# Crystals that contain lithium: longitudinal speed of sound and Debye temperature

Calculations with PBE+D3(BJ) in SIESTA gave the longitudinal speed of sound and Debye temperature listed here. The table holds 8 crystals that contain lithium. Note on the mass column: it is taken from the formula, not from the calculations.

| crystal | longitudinal speed of sound (km/s) | elastic Debye temperature (K) | mean atomic mass (u) |
|---|---|---|---|
| Li2SnF6 (P-31m) | 5.3 | 455.19 | 27.4 |
| LiBr (wurtzite) | 3.1 | 158.87 | 43.4 |
| LiBr (rock salt) | 4.2 | 310.47 | 43.4 |
| LiBr (NiAs type) | 4.1 | 294.87 | 43.4 |
| LiBr (zinc blende) | 3.2 | 165.23 | 43.4 |
| LiAgCl2 (R-3m) | 3.8 | 229.77 | 46.4 |
| Li2CuBr3 (P-3m1) | 3.8 | 252.93 | 52.9 |
| BaLiTeF (P4/nmm) | 3.9 | 256.64 | 72.7 |

Li2SnF6 has the highest longitudinal speed of sound, at 5.3 km/s. LiBr (wurtzite) has the lowest, at 3.1 km/s. Sort the crystals by longitudinal speed of sound. The Debye temperature then mostly rises along the list. So a higher longitudinal speed of sound tends to go with a higher Debye temperature. For the 5 crystals that contain bromine, the mean longitudinal speed of sound comes to 3.7 km/s. For all other crystals, it comes to 4.3 km/s.